## Calculated band gaps of crystals that contain sulfur

Below are the band gaps of 8 crystals that contain sulfur, as calculated using WC in PySCF. All structures were first relaxed at the PBEsol level. Mean atomic mass is included for reference. It is set by the formula and is not a calculated quantity.

```
crystal,structure,band gap (eV),mean atomic mass (u)
InS,Pnnm,0.768,73.4
ZrSnS4,I-4,1.391,56.4
SnPbTeS,P2/m,0.000,121.4
CdPbSeS,P4/mmm,0.000,107.7
PbS,rock salt,0.191,119.6
Cd2TeS,P-4m2,0.375,96.1
Cs2HfS3,P2_1/m,1.442,90.1
Pb2TeS,R-3m,0.372,143.5
```

Although the band gap of Cd2TeS (0.375 eV) is close to that of Pb2TeS (0.372 eV), their mean atomic masses differ markedly: 96.1 u against 143.5 u. The data suggest that the mean atomic mass is generally lower for crystals with a larger band gap. This does not hold for every pair. Pb2TeS has the larger band gap (0.372 eV against 0.000 eV for CdPbSeS), yet its mean atomic mass is higher: 143.5 u against 107.7 u. The 4 crystals that contain lead have a mean band gap of 0.141 eV, against 0.994 eV for the remainder.